### Films with (10-10) faces that contain cobalt and their calculated maximum atomic spin moment, density of states near the Fermi level and work function

Gathered in the table are 8 films with (10-10) faces that contain cobalt, together with their maximum atomic spin moment, density of states near the Fermi level and work function as calculated with GPAW 26.7.0 using PBE.

```
crystal       crystal structure                     film  max. spin moment of an atom (μB)  DOS within 0.2 eV of the Fermi level (states/eV per atom)  work function (eV)
ZnCo(10-10)              P6/mmm                   15.5 Å                             1.452                                                       0.78                 4.5
Al2Co(10-10)              P-3m1                    7.1 Å                             1.550                                                       0.75                 4.1
Co4Ru(10-10)                  –  11 Å, Ru at the surface                             1.768                                                       1.16                 4.9
Co(10-10)                   hcp                   13.0 Å                             1.844                                                       0.92                 4.7
CoAg(10-10)                R-3m                    4.7 Å                             1.890                                                       1.38                 4.5
CoPt(10-10)                R-3m                    4.7 Å                             2.012                                                       1.26                 5.0
CoRh(10-10)                R-3m                    3.8 Å                             2.039                                                       1.61                 4.7
FeCo4(10-10)                  –  11 Å, Fe at the surface                             2.774                                                       0.99                 4.6
```

The highest density of states near the Fermi level in the set belongs to CoRh(10-10) (1.61 states/eV per atom), and the lowest to Al2Co(10-10) (0.75 states/eV per atom). In most of these crystals a larger maximum atomic spin moment is matched by a higher density of states near the Fermi level, although this holds as a tendency rather than a rule. One departure from the trend concerns FeCo4(10-10) and CoAg(10-10). Although the maximum atomic spin moment of FeCo4(10-10) is larger, at 2.774 μB compared with 1.890 μB, its density of states near the Fermi level is lower, 0.99 states/eV per atom against 1.38 states/eV per atom. Although the maximum atomic spin moments of CoPt(10-10) (2.012 μB) and CoRh(10-10) (2.039 μB) are almost equal, their densities of states near the Fermi level differ markedly, at 1.26 states/eV per atom and 1.61 states/eV per atom.